The table below gives the ionisation energy and band gap of 9 films with (11-20) faces, calculated with HSE06 in VASP. All crystal structures were relaxed beforehand with PBEsol.

```json
[
  {"crystal": "ZnS(11-20)", "crystal structure": "wurtzite", "film": "7.6 Å", "ionisation energy (eV)": 6.9, "band gap (eV)": 4.0},
  {"crystal": "Mg5SeS4(11-20)", "crystal structure": "R3m", "film": "6.0 Å", "ionisation energy (eV)": 6.6, "band gap (eV)": 3.9},
  {"crystal": "Sc2AlCu3O6(11-20)", "crystal structure": "–", "film": "10 Å, Al at the surface", "ionisation energy (eV)": 6.0, "band gap (eV)": 3.6},
  {"crystal": "Zn3Cd2Se2S3(11-20)", "crystal structure": "R3m", "film": "4.0 Å", "ionisation energy (eV)": 6.6, "band gap (eV)": 3.5},
  {"crystal": "CdPb3S4(11-20)", "crystal structure": "R-3m", "film": "4.1 Å", "ionisation energy (eV)": 5.5, "band gap (eV)": 2.8},
  {"crystal": "MgHg2SeS2(11-20)", "crystal structure": "P3m1", "film": "8.4 Å", "ionisation energy (eV)": 6.3, "band gap (eV)": 2.1},
  {"crystal": "SnPb4TeSe4(11-20)", "crystal structure": "R3m", "film": "4.3 Å", "ionisation energy (eV)": 5.0, "band gap (eV)": 1.9},
  {"crystal": "NaSnN(11-20)", "crystal structure": "P6_3mc", "film": "6.6 Å", "ionisation energy (eV)": 3.8, "band gap (eV)": 1.3},
  {"crystal": "Cd2Si2SbP3(11-20)", "crystal structure": "–", "film": "8 Å, Sb at the surface", "ionisation energy (eV)": 5.2, "band gap (eV)": 1.0}
]
```

There is a general tendency for a larger band gap to be accompanied by a higher ionisation energy. The tendency does not hold for Sc2AlCu3O6(11-20) and Zn3Cd2Se2S3(11-20). Here the crystal with the larger band gap, Sc2AlCu3O6(11-20) (3.6 eV against 3.5 eV), has the lower ionisation energy (6.0 eV against 6.6 eV). The mean band gap is 3.3 eV for the 5 crystals that contain sulfur and 1.9 eV for the remainder. The largest band gap in the table belongs to ZnS(11-20), at 4.0 eV, and the smallest to Cd2Si2SbP3(11-20), at 1.0 eV.